The table summarizes PBEsol results from Quantum ESPRESSO for the minimum direct gap and volume per atom of 8 crystals of three elements.

```
crystal           minimum direct gap (eV)  volume per atom (Å³)
RbAsF6 (R-3)                          5.0                  15.7
Al5InN6 (R3)                          2.9                  11.2
ScAgF4 (P4/mmm)                       2.4                  16.8
Ca2PCl (P3m1)                         2.0                  27.6
Sc3In5N8 (Cmm2)                       0.9                  14.9
Ga4As3P (Pm)                          0.7                  22.0
GaInN2 (Cmmm)                         0.5                  11.0
Sc2Ti2Se7 (C2/m)                      0.2                  26.4
```

Among these crystals, Ca2PCl has the largest volume per atom at 27.6 Å³, while GaInN2 has the smallest at 11.0 Å³. Knowing the minimum direct gap of a crystal here tells us little about its volume per atom. Splitting the table helps here: the 3 crystals that contain indium average 12.4 Å³ in volume per atom, the remaining ones 21.7 Å³.